For 14 films that contain silicon we compute the ionisation energy and minimum direct gap with PBE in Quantum ESPRESSO 7.5. The table gives the values.

```
crystal	crystal structure	film	ionisation energy (eV)	minimum direct gap (eV)
Si2N2O(110)	Cmc2_1	4.7 Å	6.77	3.484
SiCO4(110)	C222_1	9.0 Å	8.99	4.827
SiS2(110)	–	10 Å, S at the surface	6.75	2.472
Si5Se2S8(110)	–	10 Å, Se at the surface	6.33	2.167
SiO2(0001)	P3_221	18.4 Å	8.37	3.806
SnSiO4(110)	I4_1/amd	9.3 Å	7.89	1.770
HfSiO4(010)	Cmmm	9.8 Å	6.76	1.231
SiGe2(100)	C2/m	18.0 Å, H-capped	4.38	0.908
SiSn(11-20)	R-3m	8.5 Å, H-capped	4.54	0.925
SiGeN2O(100)	P2_1	4.8 Å	6.87	2.751
Si3Pb2C5(100)	C2	7.5 Å	3.70	0.480
Si2GeN4(010)	P2_1/m	6.0 Å	6.16	1.558
BeSiN2(110)	I-42d	10.1 Å	6.11	2.616
CaAl2Si2(11-20)	P-3m1	8.3 Å	3.93	0.862
```

SiCO4(110) has the largest minimum direct gap in the table (4.827 eV), and Si3Pb2C5(100) has the smallest minimum direct gap (0.480 eV). The minimum direct gap and the ionisation energy tend to move together: where the minimum direct gap is larger, the ionisation energy is usually higher too. A comparison of BeSiN2(110) and HfSiO4(010) runs against this tendency. BeSiN2(110) has the larger minimum direct gap of the two (2.616 eV against 1.231 eV), while its ionisation energy (6.11 eV) is lower than that of HfSiO4(010) (6.76 eV).